### Worked example with crystals that contain silicon: Poisson's ratio, elastic constant C12, Young's modulus and volume per atom

The table below lists the Poisson's ratio, elastic constant C12, Young's modulus and volume per atom of 8 crystals that contain silicon, all calculated with PBEsol in VASP.

```
crystal                Poisson's ratio  C12 (GPa)  Young's modulus (GPa)  volume per atom (Å³)
Rb2SiF6 (Fm-3m)                   0.31       15.1                  23.45                 16.46
YTaSiGeO8 (I-4m2)                 0.31       63.9                 229.04                 11.44
WSiC2 (P-4m2)                     0.36      122.3                 190.30                 11.71
NbCoSi (half-Heusler)             0.27      133.2                 289.86                 14.40
Zr2SiN4 (spinel)                  0.27      150.3                 328.20                 11.69
VPtSi (half-Heusler)              0.38      168.2                 141.44                 15.93
MnCo2Si (Heusler)                 0.29      192.6                 310.83                 10.74
Cr3Si (Fm-3m)                     0.32      198.4                 247.26                 11.21
```

As a general pattern, the Young's modulus tends to be lower where the volume per atom is larger. Some crystals may not follow it. Not every pair follows it. Compare NbCoSi and YTaSiGeO8: the volume per atom of NbCoSi is 14.40 Å³, that of YTaSiGeO8 is 11.44 Å³, but for the Young's modulus we find 289.86 GPa for NbCoSi and 229.04 GPa for YTaSiGeO8, so the Young's modulus of NbCoSi is higher. For a further exception, take Zr2SiN4 and Cr3Si. You would expect Zr2SiN4, with the larger volume per atom of 11.69 Å³ against 11.21 Å³, to follow the trend. Its Young's modulus, however, is higher: 328.20 GPa for Zr2SiN4 compared with 247.26 GPa for Cr3Si.